Band gap on the k-point mesh and maximum atomic spin moment for a set of crystals that contain caesium

Below are calculated band gap on the k-point mesh and maximum atomic spin moment for 9 crystals that contain caesium. The calculations used r2SCAN and ran in VASP. The structures themselves were not relaxed here. That was done before, with PBE+U. Gaps under 0.1 eV are given as zero. Unlike the other values, the mean atomic mass is fixed by the formula alone.

| crystal | gap on the k-point mesh (eV) | mean atomic mass (u) | max. spin moment of an atom (μB) |
|---|---|---|---|
| Cs2MnCoF6 (P4/mmm) | 0.0 | 49 | 4.63 |
| CsMg2V3O10 (P4/mmm) | 0.0 | 31 | 0.01 |
| CsTiCoO4 (Cm) | 0.7 | 43 | 2.86 |
| Cs4Co2O5 (C2/c) | 0.9 | 66 | 2.81 |
| CsRbV2F8 (P4/nmm) | 1.0 | 39 | 1.84 |
| CsNa2NiF5 (P4/mbm) | 1.0 | 37 | 1.72 |
| CsFePO4 (Pna2_1) | 1.0 | 41 | 3.60 |
| Cs2Li3MnO4 (Ibam) | 1.5 | 41 | 3.54 |
| CsTa2CrO7 (Pmc2_1) | 1.7 | 60 | 2.95 |

Does the maximum atomic spin moment follow the band gap on the k-point mesh here? Not in any clear way.